The table covers 7 crystals of three elements. Its columns give the formation energy and volume per atom, computed with PBE+D3(BJ) in GPAW 26.7.0.

| crystal | structure | formation energy (eV/atom) | volume per atom (Å³) |
|---|---|---|---|
| NbMnS4 | P-6m2 | -0.86 | 17.09 |
| Re4Se3S5 | P3m1 | -0.29 | 17.59 |
| Mo2SeS3 | P2/m | -0.93 | 17.86 |
| Pt3SnS8 | P-3m1 | -0.49 | 18.59 |
| Zn2IN | P3m1 | -0.03 | 19.53 |
| PtSnS4 | P2/m | -0.52 | 19.98 |
| Sb2Br5Cl | Amm2 | -0.82 | 34.12 |

Zn2IN has the highest formation energy in the table, at -0.03 eV/atom. Mo2SeS3 has the lowest formation energy, at -0.93 eV/atom. There is no clear link between volume per atom and formation energy in this table. With 17.59 Å³ and 17.86 Å³, Re4Se3S5 and Mo2SeS3 are nearly level in volume per atom. In formation energy they differ clearly: -0.29 eV/atom against -0.93 eV/atom.